## Crystals of two elements: minimum optical phonon frequency and volume per atom

So what we're looking at is minimum optical phonon frequency and volume per atom for 9 crystals of two elements, all calculated with PBEsol in VASP.

| crystal | min. optical phonon at Γ (cm⁻¹) | volume per atom (Å³) |
|---|---|---|
| CaMg2 (P6_3/mmc) | 92.61 | 27.6 |
| GaS (Pnnm) | 65.52 | 20.0 |
| AlGa (Cmcm) | -56.60 | 18.0 |
| Ti2Ag (I4/mmm) | 131.28 | 16.5 |
| PtRu (P4/mmm) | 163.78 | 14.1 |
| Cu2Ir (P-3m1) | 91.54 | 12.5 |
| Co3Au (Cu3Au type) | 98.92 | 12.1 |
| CoSi (NiAs type) | 224.46 | 12.0 |
| GeC5 (P3m1) | 225.60 | 7.6 |

There's a tendency here in the other direction. Where the minimum optical phonon frequency is higher, the volume per atom is usually smaller. If you compare CaMg2 with AlGa, it goes against the trend. CaMg2 has the higher minimum optical phonon frequency (92.61 cm⁻¹ against -56.60 cm⁻¹), and still its volume per atom (27.6 Å³) is larger than that of AlGa (18.0 Å³). So two crystals can match in minimum optical phonon frequency and still differ in volume per atom: CaMg2 and Cu2Ir have 92.61 cm⁻¹ and 91.54 cm⁻¹, but 27.6 Å³ and 12.5 Å³. A quick word on the signs in this table. Negative phonon frequencies here represent imaginary frequencies, which tell us that the structure is not stable in the form we gave it.